What follows is a table of defect formation energy and outward shift of the neighbours for 11 point defects in crystals that contain scandium, computed with PBEsol in the unnamed code.

```json
[
  {"crystal": "ScZn3GaO6", "crystal structure": "R3m", "defect": "O vacancy (site 3 of 6), cell of 32 atoms", "defect formation energy (eV)": 4.231, "mean outward shift of neighbours (Å)": -0.133},
  {"crystal": "LaScSb", "crystal structure": "I4/mmm", "defect": "Sb vacancy, cell of 29 atoms", "defect formation energy (eV)": 4.230, "mean outward shift of neighbours (Å)": -0.007},
  {"crystal": "ScNiSb", "crystal structure": "half-Heusler", "defect": "Ni-on-Sb antisite, cell of 24 atoms", "defect formation energy (eV)": 3.788, "mean outward shift of neighbours (Å)": -0.002},
  {"crystal": "ScAl2InN4", "crystal structure": "I-4", "defect": "N vacancy, cell of 31 atoms", "defect formation energy (eV)": 3.679, "mean outward shift of neighbours (Å)": -0.033},
  {"crystal": "Sc6InN7", "crystal structure": "C2/m", "defect": "N vacancy (site 4 of 4), cell of 41 atoms", "defect formation energy (eV)": 3.653, "mean outward shift of neighbours (Å)": 0.090},
  {"crystal": "ScFeBi2O6", "crystal structure": "R3", "defect": "Fe-on-Bi antisite (site 2 of 2), cell of 30 atoms", "defect formation energy (eV)": 1.674, "mean outward shift of neighbours (Å)": -0.194},
  {"crystal": "Sc8Se", "crystal structure": "P-62m", "defect": "Sc vacancy (12-fold site), cell of 26 atoms", "defect formation energy (eV)": 1.588, "mean outward shift of neighbours (Å)": 0.051},
  {"crystal": "ScNbC2", "crystal structure": "R-3m", "defect": "Sc-on-Nb antisite, cell of 28 atoms", "defect formation energy (eV)": 1.329, "mean outward shift of neighbours (Å)": 0.052},
  {"crystal": "Sc2Al3Pd3", "crystal structure": "P-4m2", "defect": "Al-on-Sc antisite (next to 4 Al and 8 Pd), cell of 32 atoms", "defect formation energy (eV)": 0.251, "mean outward shift of neighbours (Å)": -0.061},
  {"crystal": "ScRh", "crystal structure": "CsCl type", "defect": "Rh-on-Sc antisite, cell of 32 atoms", "defect formation energy (eV)": 0.215, "mean outward shift of neighbours (Å)": 0.048},
  {"crystal": "Sc3Ga2InN6", "crystal structure": "P3m1", "defect": "Sc-on-In antisite, cell of 48 atoms", "defect formation energy (eV)": -4.474, "mean outward shift of neighbours (Å)": -0.038}
]
```

The defect formation energy ranges from −4.474 eV for the Sc-on-In antisite in Sc3Ga2InN6 up to 4.231 eV for the O vacancy in ScZn3GaO6. In this table the outward shift of the neighbours and the defect formation energy show no clear relation to each other. These are neutral defects, with energies given for exchange of atoms with the pure elements.